Calculated electronic permittivity and minimum optical phonon frequency for a set of crystals that contain chlorine

The electronic permittivity and minimum optical phonon frequency shown below for 15 crystals that contain chlorine were calculated with PBE, with every run done in the unnamed code.

<table>
<tr><th>crystal</th><th>structure</th><th>electronic relative permittivity</th><th>min. optical phonon at Γ (cm⁻¹)</th></tr>
<tr><td>Cs2Pb2I3Cl3</td><td>P-4m2</td><td>4.54</td><td>−84.6</td></tr>
<tr><td>Cs2Sr2I3Cl3</td><td>P-4m2</td><td>2.81</td><td>−25.2</td></tr>
<tr><td>CsTlPtBr3Cl3</td><td>R3m</td><td>3.68</td><td>11.5</td></tr>
<tr><td>CsAgAuCl3</td><td>Ama2</td><td>3.03</td><td>16.1</td></tr>
<tr><td>Na3ScCl6</td><td>P2_1/c</td><td>2.86</td><td>28.6</td></tr>
<tr><td>Cs2ZrCl6</td><td>Fm-3m</td><td>2.75</td><td>29.7</td></tr>
<tr><td>Cs3RbPt2Cl12</td><td>P-4m2</td><td>2.94</td><td>30.9</td></tr>
<tr><td>SrMgCl4</td><td>Cmc2_1</td><td>2.93</td><td>31.6</td></tr>
<tr><td>Ca2BrCl3</td><td>P-6m2</td><td>2.53</td><td>32.7</td></tr>
<tr><td>Cs2LiYCl6</td><td>Fm-3m</td><td>2.87</td><td>40.5</td></tr>
<tr><td>Cs2BrCl</td><td>R-3m</td><td>2.44</td><td>41.9</td></tr>
<tr><td>Cs2PtCl6</td><td>Fm-3m</td><td>2.92</td><td>42.3</td></tr>
<tr><td>Mg2BrCl3</td><td>P-6m2</td><td>2.80</td><td>47.6</td></tr>
<tr><td>RbKCl2</td><td>P4/mmm</td><td>2.28</td><td>50.0</td></tr>
<tr><td>Na3CuCl4</td><td>P-43m</td><td>2.52</td><td>57.1</td></tr>
</table>

- Na3CuCl4 has the highest minimum optical phonon frequency in the set, at 57.1 cm⁻¹, while the lowest minimum optical phonon frequency belongs to Cs2Pb2I3Cl3, at −84.6 cm⁻¹.
- In this set, a higher minimum optical phonon frequency generally comes with a lower electronic permittivity, although the relation is not strict.
- The rule does not hold for every pair. Although Cs3RbPt2Cl12 has the higher minimum optical phonon frequency (30.9 cm⁻¹, compared with −25.2 cm⁻¹ for Cs2Sr2I3Cl3), its electronic permittivity of 2.94 is higher than the 2.81 of Cs2Sr2I3Cl3.
- The tendency fails for Cs2PtCl6 and Cs2ZrCl6 as well. Although Cs2PtCl6 is the one with the higher minimum optical phonon frequency, at 42.3 cm⁻¹ versus 29.7 cm⁻¹, its electronic permittivity of 2.92 is higher than the 2.75 of Cs2ZrCl6.

A negative value in this table stands for an imaginary phonon frequency. An imaginary frequency means that the structure is not stable in this form. Calculations of this kind do not show whether all of these crystals can be made, and some of them exist only on paper.